The table lists the volume per atom, density and formation energy of 11 crystals that contain rhodium, calculated with PET-MAD-S 1.6 in UPET. The column for mean atomic mass comes from the formula, not from the calculations.

| crystal | structure | mean atomic mass (u) | volume per atom (Å³) | density (g/cm³) | formation energy (eV/atom) |
|---|---|---|---|---|---|
| PtRhIr2 | P4mm | 170.61 | 14.4 | 19.69 | −0.0135 |
| PtRhW6 | P4/mmm | 175.13 | 15.4 | 18.85 | 0.0882 |
| Hf2Rh | I4/mcm | 153.30 | 19.2 | 13.24 | −0.6151 |
| V3Rh12Sb | Im-3m | 94.34 | 13.8 | 11.32 | −0.3726 |
| TiV3Rh12 | Im-3m | 89.73 | 13.5 | 11.00 | −0.4889 |
| Cu2Rh | CdI2 type | 76.67 | 12.4 | 10.27 | 0.0400 |
| RhGe | Pnma | 87.77 | 15.3 | 9.54 | −0.5656 |
| LaInRh | P-62m | 118.88 | 23.1 | 8.54 | −0.8208 |
| Ti2Rh | I4/mcm | 66.21 | 16.2 | 6.77 | −0.5061 |
| BaRh2P2 | I4/mmm | 81.02 | 20.0 | 6.73 | −1.1123 |
| Li2InRh | F-43m | 57.90 | 15.3 | 6.27 | −0.4210 |

The mean atomic mass and the density tend to rise together: a higher mean atomic mass usually comes with a higher density. LaInRh and TiV3Rh12 run counter to this tendency. The mean atomic mass of LaInRh (118.88 u) exceeds that of TiV3Rh12 (89.73 u), whereas the density of LaInRh (8.54 g/cm³) is lower than that of TiV3Rh12 (11.00 g/cm³). Although its atoms are heavier, LaInRh is the less dense of the two. Its atoms take up more room, 23.1 Å³ per atom against 13.5 Å³ for TiV3Rh12. Of all entries, PtRhIr2 has the highest density (19.69 g/cm³) and Li2InRh the lowest density (6.27 g/cm³).